# Table of electron affinity, minimum direct gap, surface energy relative to the bulk and H2 and ionisation energy across films that contain germanium

For 7 films that contain germanium we calculated the electron affinity, minimum direct gap, surface energy relative to the bulk and H2 and ionisation energy with PBEsol, using Quantum ESPRESSO. The results are collected in the table below.

```
crystal         crystal structure             film  electron affinity (eV)  minimum direct gap (eV)  surface energy against bulk and H2 (J/m²)  ionisation energy (eV)
SiGe2Sn(11-20)                R3m  4.1 Å, H-capped                    3.12                      1.9                                       0.23                   4.944
Si2GeSn(11-20)                R3m  4.1 Å, H-capped                    3.06                      1.9                                       0.17                   4.992
GeSn(110)             zinc blende  4.3 Å, H-capped                    3.39                      1.8                                       0.38                   4.872
Si4GeSn(010)                 Imm2  4.0 Å, H-capped                    3.27                      1.5                                       0.22                   4.745
Si3Ge2Sn(100)                Imm2  4.0 Å, H-capped                    3.29                      1.5                                       0.22                   4.745
Si5Ge(100)                  I-4m2  5.8 Å, H-capped                    3.41                      1.4                                       0.18                   4.779
Si3Ge(010)                     Cc  6.7 Å, H-capped                    3.71                      0.9                                       0.15                   4.248
```

In most rows, a larger minimum direct gap is paired with a higher ionisation energy. Treat this as a tendency, not a rule. A counterexample: Si4GeSn(010) (minimum direct gap 1.5 eV, ionisation energy 4.745 eV) and Si5Ge(100) (minimum direct gap 1.4 eV, ionisation energy 4.779 eV). The minimum direct gap of Si4GeSn(010) is larger, yet its ionisation energy is lower.